Band gaps computed for crystals that contain iodine

For 6 crystals that contain iodine, the table reports the band gaps, computed at the G0W0@PBEsol level in VASP 6.6.1. All calculations start from structures previously relaxed with PBE+D3(BJ). The column of mean atomic mass is computed from composition, not from the calculations.

```
crystal,structure,mean atomic mass (u),band gap (eV)
SbAsI6,R3,120,2.659
SbSI,Pnma,94,2.165
MgI2,R-3m,93,4.815
Sc2Te2ICl,P3m1,85,1.887
Zn2AsI,R3m,83,1.045
Mg2AsI,R3m,63,1.673
```

Across the table, the band gap mostly rises with the mean atomic mass, though not in every case. SbAsI6 and MgI2 run against the tendency: with a mean atomic mass of 120 u against 93 u, SbAsI6 has the higher mean atomic mass, whereas its band gap, 2.659 eV against 4.815 eV, is smaller. The band gap ranges from 1.045 eV for Zn2AsI to 4.815 eV for MgI2.